The effective hole mass, band gap and effective electron mass given here for 9 crystals of space group Cm came from r2SCAN+rVV10 calculations run in VASP. The structures used here had first been relaxed with r2SCAN+D3(BJ).

| crystal | hole mass (mₑ) | band gap (eV) | electron mass (mₑ) |
|---|---|---|---|
| Mo3TeSeS4 | 0.91 | 0.915 | 0.632 |
| GaB4As2N3 | 0.49 | 0.929 | 0.526 |
| InB4As2N3 | 0.53 | 0.430 | 0.466 |
| WMo3S8 | 0.70 | 0.996 | 0.728 |
| WMoSe2S2 | 0.78 | 1.011 | 0.650 |
| Ga2In4TeSe5 | 0.23 | 0.699 | 0.117 |
| Be2Br3Cl | 3.20 | 6.059 | 0.554 |
| In2TeSe | 0.19 | 0.672 | 0.114 |
| In6Te2Se3S | 0.25 | 0.798 | 0.136 |

Of all entries, Be2Br3Cl had the largest band gap, at 6.059 eV, and InB4As2N3 the smallest, at 0.430 eV. Where the band gap was larger, the effective electron mass was mostly larger too. An example that did not follow was Ga2In4TeSe5 against InB4As2N3. The band gap was 0.699 eV for Ga2In4TeSe5 and 0.430 eV for InB4As2N3, yet the effective electron mass of Ga2In4TeSe5 (0.117 mₑ) was smaller than that of InB4As2N3 (0.466 mₑ). Another exception was found for Be2Br3Cl, which had a larger band gap than WMo3S8 (6.059 eV and 0.996 eV) but an effective electron mass that was smaller (0.554 mₑ and 0.728 mₑ).